**Results table: mean nearest-neighbour distance, transverse speed of sound, longitudinal speed of sound and Young's modulus of crystals of four elements**

For 9 crystals of four elements, the mean nearest-neighbour distance, transverse speed of sound, longitudinal speed of sound and Young's modulus were calculated in VASP at the PBEsol level and are listed below.

```
crystal             mean nearest-neighbour distance (Å)  transverse speed of sound (km/s)  longitudinal speed of sound (km/s)  Young's modulus (GPa)
AlGaB2N4 (Cm)                                     1.666                               6.1                               10.46                  407.5
BaSrCu4O4 (I-4m2)                                 1.968                               2.0                                4.37                   67.3
TiCd2SnO6 (R3)                                    2.025                               2.7                                5.75                  128.0
Mg2HfSiAs4 (I-4)                                  2.453                               1.8                                4.18                   40.4
ZnCd4Se2S3 (Imm2)                                 2.471                               1.9                                4.06                   51.0
MgZn3CdSe5 (Imm2)                                 2.481                               2.1                                4.18                   57.6
Mg4CdSe3S2 (I-4m2)                                2.511                               2.2                                4.67                   43.7
Cs2TeBrCl5 (I4mm)                                 2.822                               1.3                                2.29                   15.8
K3LaY2Te6 (C2/m)                                  3.179                               1.9                                3.32                   42.9
```

At the top of the mean nearest-neighbour distance range sits K3LaY2Te6 with 3.179 Å. At the bottom is AlGaB2N4 with 1.666 Å. As a general tendency, a higher Young's modulus goes with a smaller mean nearest-neighbour distance in this table. One exception: MgZn3CdSe5 has the higher Young's modulus (57.6 GPa against 40.4 GPa for Mg2HfSiAs4), yet its mean nearest-neighbour distance (2.481 Å) is larger than that of Mg2HfSiAs4 (2.453 Å).